# Worked example: electron affinity, ionisation energy, band gap and surface energy of films with (11-20) faces

The electron affinity, ionisation energy, band gap and surface energy of 14 films with (11-20) faces were calculated with PBE in VASP, and the results are collected in the following table.

| crystal | crystal structure | film | electron affinity (eV) | ionisation energy (eV) | band gap (eV) | surface energy (J/m²) |
|---|---|---|---|---|---|---|
| CsK3Cl4(11-20) | R-3m | 11.6 Å | 1.4 | 5.7 | 4.2 | 0.22 |
| YScAlN3(11-20) | P3m1 | 6.4 Å | 2.0 | 3.4 | 1.4 | 1.75 |
| NaLaSeO(11-20) | R3m | 16.0 Å | 2.3 | 3.9 | 1.7 | 0.33 |
| BN(11-20) | wurtzite | 5.1 Å | 2.6 | 6.6 | 3.9 | 2.09 |
| MgZnSeS(11-20) | P3m1 | 4.1 Å | 3.2 | 6.3 | 3.1 | 0.34 |
| CdPbTeSe(11-20) | R3m | 6.5 Å | 3.3 | 5.0 | 1.6 | 0.17 |
| PbSnS2(11-20) | R-3m | 8.4 Å | 3.4 | 4.5 | 1.1 | 0.16 |
| MgZn3SeS3(11-20) | R3m | 9.9 Å | 3.6 | 5.9 | 2.3 | 0.38 |
| MgZnO2(11-20) | P-6m2 | 8.8 Å | 3.6 | 4.9 | 1.3 | 1.05 |
| LiAlS2(11-20) | R3m | 9.5 Å | 3.8 | 5.9 | 2.1 | 0.32 |
| GaIn4Sb5(11-20) | R3m | 7.0 Å | 4.3 | 4.6 | 0.3 | 0.38 |
| SiSnC2(11-20) | P6_3mc | 6.7 Å | 4.4 | 5.0 | 0.6 | 1.69 |
| InAlN2(11-20) | R3m | 5.0 Å | 4.4 | 4.9 | 0.4 | 1.49 |
| AlGa2As3(11-20) | P3m1 | 6.1 Å | 4.8 | 5.1 | 0.3 | 0.65 |

Of all the crystals in the table, BN(11-20) has the highest surface energy, 2.09 J/m², and PbSnS2(11-20) the lowest, 0.16 J/m². If we compare the electron affinity with the surface energy, no clear pattern emerges from these crystals. Taking the 3 crystals that contain nitrogen as one group, we find a mean surface energy of 1.78 J/m², and for all other crystals 0.52 J/m².